We report the volume per atom, density and formation energy of 8 crystals of four elements, calculated at the LDA level with SIESTA.

```
crystal     structure  volume per atom (Å³)  density (g/cm³)  formation energy (eV/atom)
TaW3Te3Se5         Pm                  21.7            9.629                     -0.3668
HgSnTeSe          R3m                  26.1            8.362                     -0.2845
Co6NiPdSi8         R3                  10.8            7.147                     -0.6917
Mg2In2HgSi         Pm                  21.0            6.687                     -0.0823
Nb2Mo2Se7S       P3m1                  20.0            6.668                     -0.8327
AgMoP2Se6          C2                  22.5            5.448                     -0.0643
AlCd2AgS4       I-42m                  22.1            4.574                     -0.7846
LiAlC2O6          R-3                   8.3            3.097                     -2.2641
```

The volume per atom is largest for HgSnTeSe, at 26.1 Å³, and smallest for LiAlC2O6, at 8.3 Å³. In broad terms, the volume per atom tends to be larger where the formation energy is higher. Comparing Mg2In2HgSi with AlCd2AgS4 illustrates a departure from the trend. With a formation energy of -0.0823 eV/atom against -0.7846 eV/atom, Mg2In2HgSi might be expected to follow the pattern, yet its volume per atom of 21.0 Å³ is smaller than the 22.1 Å³ found for AlCd2AgS4. A mean volume per atom of 22.6 Å³ is obtained for the 4 crystals that contain selenium, as opposed to 15.6 Å³ for the rest of the set.

As is usual for LDA, the computed volumes are slightly too small and the densities correspondingly slightly too high.